In this experiment 10 aluminium vacancies were calculated with PBE in the unnamed code, and their maximum gap near the Fermi level, defect formation energy and maximum shift of a host atom are set out below.

```
crystal     crystal structure                                                                 defect  max. gap near the Fermi level (eV)  defect formation energy (eV)  max. shift of a host atom (Å)
ScAl3O6                    R3                             Al vacancy (site 2 of 3), cell of 39 atoms                               4.882                          11.3                            0.2
Al2O3                    C2/m                             Al vacancy (6-fold site), cell of 29 atoms                               4.609                          12.2                            0.4
Sc2AlGaO6                  R3                                           Al vacancy, cell of 39 atoms                               4.247                          11.3                            0.3
TaAlN2O                    Cc                                           Al vacancy, cell of 39 atoms                               2.533                          10.4                            0.4
Al2S3                      Cc                             Al vacancy (site 2 of 2), cell of 29 atoms                               2.445                           2.3                            1.0
Al2GaInO6                  Cm                             Al vacancy (6-fold site), cell of 29 atoms                               2.440                          11.6                            0.5
Al2In2AsP3               Amm2                    Al vacancy (next to 2 As and 2 P), cell of 31 atoms                               0.970                           4.2                            0.2
YSc2Al3N6                  Cm                             Al vacancy (6-fold site), cell of 23 atoms                               0.880                           5.2                            0.7
GaAlP2                    R3m                                           Al vacancy, cell of 27 atoms                               0.534                           2.9                            0.6
Al2Os                  I4/mmm  Al vacancy, −1.6% biaxial strain in the (001) plane, cell of 26 atoms                               0.224                           2.3                            0.2
```

On the whole, the defect formation energy is higher where the maximum gap near the Fermi level is larger. A departure from this is found for the Al vacancy in Al2S3 and the Al vacancy in YSc2Al3N6. Although the maximum gap near the Fermi level of the Al vacancy in Al2S3 is larger (2.445 eV versus 0.880 eV), its defect formation energy is lower (2.3 eV versus 5.2 eV). Of the crystals in the table, the Al vacancy in ScAl3O6 has the largest maximum gap near the Fermi level, at 4.882 eV, and the Al vacancy in Al2Os the smallest, at 0.224 eV.